## Minimum direct gap, surface energy and ionisation energy computed for a set of films that contain potassium

The table lists the minimum direct gap, surface energy and ionisation energy of 14 films that contain potassium, calculated with PBE in Quantum ESPRESSO 7.5.

```
crystal,crystal structure,film,minimum direct gap (eV),surface energy (J/m²),ionisation energy (eV)
K2PtCl6(111),Fm-3m,11.5 Å,1.9,0.06,6.7
K2IBr(110),P4/mmm,5.9 Å,3.4,0.12,5.3
KCl(110),CsCl type,8.1 Å,4.1,0.18,5.5
K3GaP2(110),C2/c,14.6 Å,1.2,0.20,3.5
K2NaCl3(11-20),P-3m1,4.3 Å,4.5,0.21,6.1
K2S3(100),Cmc2_1,14.7 Å,1.3,0.22,4.7
K2PdC2(11-20),P-3m1,5.2 Å,1.0,0.26,1.7
RbKGeF6(11-20),P3m1,5.9 Å,5.5,0.28,7.5
K3BrCl2(001),Immm,6.9 Å,3.9,0.28,5.4
KInTe2(101),I4/mcm,8.5 Å,1.5,0.29,4.8
K6BrCl5(110),P2/m,11.8 Å,3.3,0.37,5.3
KYF4(11-20),R-3m,10.1 Å,6.3,0.38,7.6
K2Si2Pb2O7(10-10),P-3,5.0 Å,3.3,0.45,4.7
KNa2AuO2(001),Pnnm,5.9 Å,1.0,0.62,3.2
```

Most crystals with a larger minimum direct gap also show a higher ionisation energy. K2IBr(110) has a larger minimum direct gap than K2PtCl6(111), 3.4 eV against 1.9 eV. Its ionisation energy is nevertheless lower, 5.3 eV against 6.7 eV.